Calculated densities of states near the Fermi level of crystals of space group C2/m

The table lists the densities of states near the Fermi level of 11 crystals of space group C2/m, calculated with MS2 in VASP 6.6.1. Before these calculations, all structures had been relaxed with PBEsol. Unlike the other columns, the mean atomic mass needs no calculation and follows from the formula.

```
crystal     DOS within 0.2 eV of the Fermi level (states/eV per atom)  mean atomic mass (u)
CrMoB8                                                           0.11                 23.44
CrAl8Mo                                                          0.33                 36.38
AlRuSb2O6                                                        0.22                 46.76
MoP2                                                             0.20                 52.63
CoNi5                                                            0.39                 58.73
CoCu5                                                            0.35                 62.78
Hf2Nb3C2N3                                                       0.36                 70.17
Zr2NbV2Re                                                        1.06                 93.91
HfTa4C5                                                          0.26                 96.23
CoPd5                                                            1.10                 98.51
In4Au                                                            0.39                131.25
```

Sorting by mean atomic mass roughly sorts by density of states near the Fermi level too: a higher mean atomic mass mostly goes with a higher density of states near the Fermi level. HfTa4C5 and CoNi5 break the pattern. HfTa4C5 has the higher mean atomic mass, 96.23 u to 58.73 u, but its density of states near the Fermi level is lower, 0.26 states/eV per atom to 0.39 states/eV per atom. MoP2 and CrAl8Mo also go against the trend: MoP2 has the higher mean atomic mass (52.63 u against 36.38 u), yet its density of states near the Fermi level is lower than that of CrAl8Mo (0.20 states/eV per atom against 0.33 states/eV per atom). Across the table the density of states near the Fermi level ranges from 0.11 states/eV per atom for CrMoB8 to 1.10 states/eV per atom for CoPd5.